Calculated outward shift of the neighbours, maximum shift of a host atom and defect formation energy of point defects in crystals that contain vanadium

The table lists the outward shift of the neighbours, maximum shift of a host atom and defect formation energy of 8 point defects in crystals that contain vanadium, calculated with PBE in the unnamed code.

\begin{tabular}{lrrrrr}
\hline
crystal & crystal structure & defect & mean outward shift of neighbours (Å) & max. shift of a host atom (Å) & defect formation energy (eV) \\
\hline
LuVO4 & I4\_1/amd & Lu vacancy, cell of 35 atoms & 0.099 & 0.16 & 14.9 \\
TaV2 & cubic Laves & Ta vacancy, cell of 23 atoms & 0.046 & 0.08 & 5.4 \\
V2MnFeO7 & C2 & O vacancy (site 4 of 4), cell of 32 atoms & 0.181 & 0.62 & 3.9 \\
V2ZnO6 & C2 & O vacancy (site 3 of 3), cell of 35 atoms & 0.362 & 1.13 & 3.8 \\
VCoSi & half-Heusler & V-on-Si antisite, cell of 24 atoms & -0.034 & 0.05 & 3.6 \\
VWMoSi6 & Fmm2 & W-on-Si antisite (next to 3 Mo, 5 Si, 1 V and 1 W), cell of 27 atoms & 0.025 & 0.19 & 2.8 \\
VSi2 & P6\_422 & V vacancy, cell of 26 atoms & -0.035 & 0.12 & 1.7 \\
V2O3 & R-3c & O vacancy, cell of 39 atoms & -0.053 & 0.08 & 1.3 \\
\hline
\end{tabular}

Crystals with a larger outward shift of the neighbours mostly have a higher defect formation energy as well. This does not hold for the O vacancy in V2ZnO6 and the Lu vacancy in LuVO4. The outward shift of the neighbours of the O vacancy in V2ZnO6, 0.362 Å, exceeds the 0.099 Å of the Lu vacancy in LuVO4, but the defect formation energy of the O vacancy in V2ZnO6 is lower: 3.8 eV against 14.9 eV. Defects: neutral. Reference for exchanged atoms: the pure elements.